For each of 8 films that contain oxygen, the table gives the minimum direct gap, mean nearest-neighbour distance and electron affinity as calculated with r2SCAN in the unnamed plane-wave code.

| crystal | crystal structure | film | minimum direct gap (eV) | mean nearest-neighbour distance (Å) | electron affinity (eV) |
|---|---|---|---|---|---|
| Li2NbBiO6(11-20) | R-3 | 7.8 Å | 1.6 | 1.933 | 5.812 |
| GeO2(0001) | P3_221 | 15.2 Å | 4.3 | 1.736 | 4.448 |
| Mg2ZnCdO4(010) | Amm2 | 12.0 Å | 1.5 | 1.959 | 4.159 |
| In2WO6(001) | P4_2/mnm | 4.8 Å | 1.6 | 1.960 | 3.816 |
| Sr2SO3(100) | – | 10 Å, S at the surface | 2.2 | 1.914 | 3.275 |
| YVO4(101) | I4_1/a | 9.1 Å | 3.5 | 1.798 | 2.905 |
| HfGeO4(101) | I4_1/a | 8.8 Å | 4.1 | 1.812 | 2.442 |
| Mg4ZnO5(010) | Immm | 6.3 Å | 3.3 | 2.095 | 1.781 |

The minimum direct gap ranges from 1.5 eV for Mg2ZnCdO4(010) to 4.3 eV for GeO2(0001). The table shows a broad inverse relation between minimum direct gap and mean nearest-neighbour distance: a larger minimum direct gap usually accompanies a smaller mean nearest-neighbour distance. The trend does not hold for Mg4ZnO5(010) relative to Li2NbBiO6(11-20): minimum direct gap 3.3 eV against 1.6 eV, mean nearest-neighbour distance 2.095 Å against 1.933 Å. The crystal with the larger minimum direct gap thus has the larger mean nearest-neighbour distance.